This data set lists the mean nearest-neighbour distance and effective hole mass of 10 crystals that contain tellurium. All values were calculated with PBE+D3(BJ) in VASP.

```
crystal	structure	mean nearest-neighbour distance (Å)	hole mass (mₑ)
ScSb3Te3Se3	R3m	2.89	0.10
Mg3Te2Se	P3m1	2.66	0.46
GaInTeSe	P3m1	2.64	0.10
Ga3In9TeSe9S2	P31m	2.60	0.14
Mo4Te3Se5	Cm	2.57	1.22
Mo2TeSe3	Pmn2_1	2.56	1.04
W3MoTe3Se4S	Pm	2.55	1.12
Al4TeSe2S	P3	2.43	0.46
TeF4	P2_12_12_1	1.96	0.69
CdMoTeO6	P-42_1m	1.88	1.85
```

The 4 crystals that contain molybdenum have a mean effective hole mass of 1.31 mₑ. For the remaining entries the mean is 0.33 mₑ. As a rule, though not without exception, a larger effective hole mass is accompanied by a smaller mean nearest-neighbour distance in this set. Mo4Te3Se5 and Al4TeSe2S go against this tendency. The effective hole mass of Mo4Te3Se5 is larger (1.22 mₑ compared with 0.46 mₑ), but its mean nearest-neighbour distance, at 2.57 Å, is larger than the 2.43 Å of Al4TeSe2S.